Results for crystals of three elements: Debye temperature, Poisson's ratio, maximum zone-centre phonon frequency without LO shift and Young's modulus

The Debye temperature, Poisson's ratio, maximum zone-centre phonon frequency without LO shift and Young's modulus shown here for 13 crystals of three elements come from PBEsol calculations run in the unnamed code.

| crystal | structure | elastic Debye temperature (K) | Poisson's ratio | max. phonon at Γ, no LO shift (cm⁻¹) | Young's modulus (GPa) |
|---|---|---|---|---|---|
| Al2In3P5 | R3m | 353.72 | 0.2879 | 439.18 | 93.98 |
| ZrV2C3 | I4/mmm | 825.64 | 0.2226 | 718.95 | 449.34 |
| V3WSi2 | Fmm2 | 523.00 | 0.2824 | 521.73 | 292.42 |
| Ta4NbMo | C2/m | 270.20 | 0.3641 | 207.94 | 173.23 |
| TiWN | Pmn2_1 | 533.36 | 0.2726 | 631.31 | 393.60 |
| Ti2VPt | Heusler | 367.70 | 0.3302 | 260.96 | 187.19 |
| AlCd2Cu5 | I4/mmm | 315.93 | 0.3423 | 304.67 | 118.48 |
| TaNbAl6 | Cmmm | 572.76 | 0.1817 | 396.61 | 260.70 |
| MgHgS2 | P3m1 | 208.80 | 0.3738 | 328.50 | 44.22 |
| HfSnO3 | cubic perovskite | 442.37 | 0.2936 | 583.46 | 218.92 |
| NiRuSi2 | Pmn2_1 | 582.74 | 0.2638 | 513.61 | 301.48 |
| Mo2Si3Ge | Amm2 | 691.01 | 0.1660 | 408.61 | 419.28 |
| Mn2ZnO6 | P-31m | 581.37 | 0.3068 | 660.14 | 188.49 |

The highest Debye temperature in the table belongs to ZrV2C3 (825.64 K), the lowest to MgHgS2 (208.80 K). As a rule, a higher Young's modulus goes with a higher Debye temperature in this table, though not in every case.

Not every pair follows this. For V3WSi2, the Young's modulus is higher than for Mn2ZnO6 (292.42 GPa against 188.49 GPa), but the Debye temperature is lower (523.00 K against 581.37 K). Similarly, the Young's modulus of Ta4NbMo (173.23 GPa) is higher than that of Al2In3P5 (93.98 GPa), and yet the Debye temperature of Ta4NbMo, 270.20 K, is lower than the 353.72 K of Al2In3P5.